### Computed mean nearest-neighbour distance and band gap of single layers that contain sulfur

The table lists the mean nearest-neighbour distance and band gap of 13 single layers that contain sulfur, calculated with HSE06 in VASP 6.6.1.

| crystal | mean nearest-neighbour distance (Å) | band gap (eV) |
|---|---|---|
| InSiS3 | 2.2387 | 2.907 |
| In2Si2TeS5 | 2.2716 | 2.512 |
| InSiTeS2 | 2.3134 | 2.313 |
| Mo2SeS3 | 2.4047 | 2.180 |
| Mo2TeS3 | 2.4352 | 2.018 |
| W2TeS3 | 2.4435 | 2.143 |
| TaMoSe2S2 | 2.4521 | 0.000 |
| In2Si2Te5S | 2.4604 | 1.447 |
| Nb2TeS3 | 2.5085 | 0.000 |
| Mo2Te2SeS | 2.5120 | 1.802 |
| Mo4Te5Se2S | 2.5482 | 1.688 |
| GeBiSbS4 | 2.5684 | 0.527 |
| Ge2Bi2S5 | 2.7138 | 1.171 |

The mean nearest-neighbour distance tended to fall as the band gap rose. The tendency did not hold for Mo4Te5Se2S compared with TaMoSe2S2: with a larger band gap (1.688 eV against 0.000 eV), Mo4Te5Se2S had a larger mean nearest-neighbour distance, 2.5482 Å against 2.4521 Å.